This page collects the density of states near the Fermi level, surface energy and work function of 14 films with (010) faces that contain oxygen, as calculated with PBEsol in VASP.

```
crystal          crystal structure    film  DOS within 0.2 eV of the Fermi level (states/eV per atom)  surface energy (J/m²)  work function (eV)
NaLiTi2O4(010)                C2/m   4.4 Å                                                       0.15                    1.4               2.519
Co3PdPt2O6(010)               C2/m   4.2 Å                                                       0.90                    1.8               4.660
Nb2VWO8(010)                  Cmm2   3.4 Å                                                       0.36                    1.1               4.979
Ag3O4(010)                  P2_1/c   4.6 Å                                                       0.86                    1.1               6.351
HfWO4(010)                    Pmmm  10.3 Å                                                       0.35                    1.2               5.483
TiIrO4(010)                 P2_1/c   4.8 Å                                                       0.66                    1.5               6.194
RhIrO4(010)                   Cmmm   9.5 Å                                                       0.69                    1.4               6.190
TaNb2WO8(010)                 Cmm2   7.0 Å                                                       0.51                    1.2               4.948
IrWO5(010)                    Amm2   5.9 Å                                                       0.41                    1.0               5.351
RuWO5(010)                    Amm2   9.8 Å                                                       0.30                    1.0               5.223
CuWO4(010)                    P2/c   5.5 Å                                                       0.25                    0.3               6.667
TiTaO4(010)                   Cmmm  13.5 Å                                                       0.43                    0.6               4.316
BaSrCuO3(010)                 Imm2   4.0 Å                                                       0.75                    0.8               3.201
HfTiW2O8(010)                 Cmmm   3.4 Å                                                       0.64                    1.4               4.736
```

Set against each other, the work function and the surface energy of these crystals show no clear connection. The mean work function is 5.912 eV for the 3 crystals that contain iridium and 4.826 eV for all the others.